Listed below are 11 crystals of space group Amm2 that contain titanium together with their mean nearest-neighbour distance and Young's modulus. These quantities were computed with PET-MAD-S 1.6, and the calculations were run in UPET 0.3.1.

\begin{tabular}{lrr}
\hline
crystal & mean nearest-neighbour distance (Å) & Young's modulus (GPa) \\
\hline
TiVWN3 & 2.11 & 560.2 \\
TiTa2CN2 & 2.06 & 394.1 \\
TiWSi4 & 2.52 & 237.1 \\
ZrTi2VSi8 & 2.48 & 234.1 \\
HfTiSi4 & 2.52 & 233.3 \\
Hf3Ti3Si4 & 2.56 & 217.1 \\
TiTaAl3Ag & 2.74 & 195.7 \\
Ti4Ta2WMoSi8 & 2.63 & 188.5 \\
TiAl4Mo & 2.67 & 181.2 \\
HfTi8 & 2.72 & 142.2 \\
TiTaAl2 & 2.81 & 119.5 \\
\hline
\end{tabular}

The table shows a tendency for the mean nearest-neighbour distance to decrease as the Young's modulus increases, such that crystals with a higher Young's modulus mostly have a smaller mean nearest-neighbour distance. TiTaAl3Ag and TiAl4Mo do not follow the tendency. The Young's modulus is 195.7 GPa for TiTaAl3Ag and 181.2 GPa for TiAl4Mo, so higher for TiTaAl3Ag, while the mean nearest-neighbour distance of TiTaAl3Ag (2.74 Å) is larger than that of TiAl4Mo (2.67 Å). Calculations of this kind do not establish whether all of these crystals can be synthesized, and some of them exist only as theoretical structures.